For 9 crystals that contain lithium, the minimum direct gaps were calculated with WC using Quantum ESPRESSO, and the results are collected in the following table. The crystal structures had been relaxed beforehand with PBEsol. The mean atomic mass follows from the chemical formula alone and is not a result of the calculations.

\begin{tabular}{lrr}
\hline
crystal & mean atomic mass (u) & minimum direct gap (eV) \\
\hline
LiO (P-62m) & 11.5 & 2.888 \\
Li8ZrO6 (R-3) & 16.2 & 5.198 \\
Li8PbO6 (R-3) & 23.9 & 2.631 \\
LiNbO3 (R-3c) & 29.6 & 2.643 \\
Li2TaVO6 (R3) & 34.2 & 2.527 \\
Li2TaCo3O8 (R-3m) & 35.7 & 0.983 \\
NaLiBi2O6 (R3) & 54.4 & 0.697 \\
LiAg3O2 (Ibam) & 60.4 & 0.805 \\
Li2LaBiS4 (C2/m) & 61.3 & 2.182 \\
\hline
\end{tabular}

On the whole, a higher mean atomic mass goes with a smaller minimum direct gap in this table. An exception to the tendency is found in Li2LaBiS4 and NaLiBi2O6, where the mean atomic mass is higher for Li2LaBiS4 (61.3 u versus 54.4 u) while the minimum direct gap of Li2LaBiS4 is larger (2.182 eV versus 0.697 eV). With 5.198 eV, Li8ZrO6 shows the largest minimum direct gap of the set, whereas NaLiBi2O6, at 0.697 eV, shows the smallest minimum direct gap.

It should be kept in mind that such calculations say nothing about whether every one of these crystals can be made. Some exist only on paper.